## Crystals that contain arsenic, with density and effective electron mass

Each of the 9 crystals that contain arsenic in this table has its density and effective electron mass given, calculated with PBE in GPAW.

| crystal | density (g/cm³) | electron mass (mₑ) |
|---|---|---|
| AlGa5As5P (P3m1) | 4.611 | 0.046 |
| AlIn2AsP2 (I-4m2) | 4.310 | 0.069 |
| Al2BAsP2 (I-4m2) | 3.028 | 0.339 |
| ScAlGa2As4 (Pm) | 4.209 | 0.058 |
| Si3As4 (P-43m) | 4.116 | 0.292 |
| Mg2Ge2As3P (C2) | 3.768 | 0.082 |
| Al3GaSbAs3 (R3m) | 4.095 | 0.079 |
| GaAlAs2 (P3m1) | 4.304 | 0.055 |
| AlGa3AsP3 (Cm) | 3.839 | 0.099 |

Crystals with a higher density mostly have a smaller effective electron mass. Si3As4 and Mg2Ge2As3P go against this. Si3As4 has the higher density, 4.116 g/cm³ to 3.768 g/cm³, while its effective electron mass of 0.292 mₑ is larger than the 0.082 mₑ of Mg2Ge2As3P. The density ranges from 3.028 g/cm³ for Al2BAsP2 up to 4.611 g/cm³ for AlGa5As5P. Of the crystals here, 5 contain gallium. The density averages 4.212 g/cm³ among them and 3.805 g/cm³ among the rest.

PBE tends to give slightly larger volumes than measured. The densities are then slightly too low.